**Crystals of space group Pmmn that contain oxygen: calculated volume per atom, density and formation energy**

Using MACE 0.3.16 at the MACE-MPA-0 level, we calculated the volume per atom, density and formation energy of 15 crystals of space group Pmmn that contain oxygen. The results are tabulated below. The calculations do not produce the mean atomic mass, which is determined by the formula of each crystal.

| crystal | volume per atom (Å³) | mean atomic mass (u) | density (g/cm³) | formation energy (eV/atom) |
|---|---|---|---|---|
| Gd4BiSbO4 | 20.718 | 102.37 | 8.2 | -2.76 |
| MgHgO2 | 13.152 | 64.22 | 8.1 | -1.51 |
| HfSnO4 | 11.475 | 60.20 | 8.7 | -2.66 |
| ZrHfO4 | 11.526 | 55.62 | 8.0 | -3.59 |
| ZnCdO2 | 11.877 | 52.45 | 7.3 | -1.26 |
| MgCdO2 | 11.692 | 42.18 | 6.0 | -1.93 |
| ZnCuO2 | 9.925 | 40.23 | 6.7 | -0.95 |
| SiGeSn2O8 | 10.701 | 38.84 | 6.0 | -1.97 |
| SiGe2SnO8 | 9.980 | 35.00 | 5.8 | -1.98 |
| CsNa2BO3 | 15.158 | 33.96 | 3.7 | -2.06 |
| MgCu2O3 | 10.380 | 33.23 | 5.3 | -1.38 |
| MgZnO2 | 9.912 | 30.42 | 5.1 | -2.13 |
| TiSiGe2O8 | 9.490 | 29.10 | 5.1 | -2.36 |
| CaTi2O5 | 13.538 | 26.98 | 3.3 | -3.28 |
| MgTi2O5 | 12.634 | 25.00 | 3.3 | -3.02 |

There is a broad tendency for a higher mean atomic mass to go with a higher density. Compare CsNa2BO3 with MgZnO2: the former has the higher mean atomic mass, at 33.96 u against 30.42 u, but its density of 3.7 g/cm³ is lower than the 5.1 g/cm³ of MgZnO2. Although the atoms of CsNa2BO3 are heavier than those of MgZnO2, CsNa2BO3 has the lower density, because its volume per atom of 15.158 Å³ exceeds the 9.912 Å³ of MgZnO2. The 3 crystals that contain titanium have a mean density of 3.9 g/cm³, compared with 6.6 g/cm³ for the rest.

These results say nothing about whether every crystal listed can actually be made. Some are known only as calculated structures.